I ran 16 films with (100) faces through SIESTA at the LDA level. The table gives their minimum direct gap, electron affinity and ionisation energy. Before these runs, the structures were relaxed with a different method, PBEsol.

```
crystal,crystal structure,film,minimum direct gap (eV),electron affinity (eV),ionisation energy (eV)
Al5As4P(100),I-4m2,4.0 Å,2.1,3.73,5.7
InB2P3(100),Imm2,6.8 Å,0.7,4.73,5.4
Na2CdSnTe4(100),I-42m,12.3 Å,0.7,4.84,5.6
AlH3(100),Pnnm,8.1 Å,2.7,3.20,5.5
Mg5TeS4(100),I-4m2,4.1 Å,1.3,3.25,4.6
MgCdF4(100),Cmmm,13.9 Å,2.9,5.55,8.4
ZrO2(100),P4_2/nmc,10.8 Å,3.4,2.67,6.0
HfO2(100),Pca2_1,10.4 Å,4.0,3.38,7.4
Si3GeC2(100),Imm2,9.4 Å,0.5,4.88,5.4
NbGaO4(100),C2/m,17.9 Å,3.3,4.72,7.9
Si5Ge(100),I-4m2,"7.8 Å, H-capped",1.1,3.63,4.8
ZnGeN2(100),Pna2_1,10.9 Å,1.2,4.49,5.6
Ga2AsCl(100),Pmn2_1,4.0 Å,1.4,4.15,5.3
Zr3Se2O4(100),–,"8 Å, Se at the surface",1.9,4.85,6.6
In3AsN2(100),Imm2,7.5 Å,0.8,4.50,5.1
SiO2(100),Pna2_1,10.2 Å,2.3,4.95,7.2
```

Crystals with a larger minimum direct gap mostly have a higher ionisation energy as well. It's a tendency, not a rule. Mg5TeS4(100) and InB2P3(100) go against this. Mg5TeS4(100) has the larger minimum direct gap of the two (1.3 eV against 0.7 eV), but its ionisation energy is lower: 4.6 eV against 5.4 eV. HfO2(100) has the largest minimum direct gap, at 4.0 eV. Si3GeC2(100) has the smallest, at 0.5 eV. Group the crystals by whether they contain oxygen. The 5 that do have a mean minimum direct gap of 3.0 eV. The others come to 1.4 eV.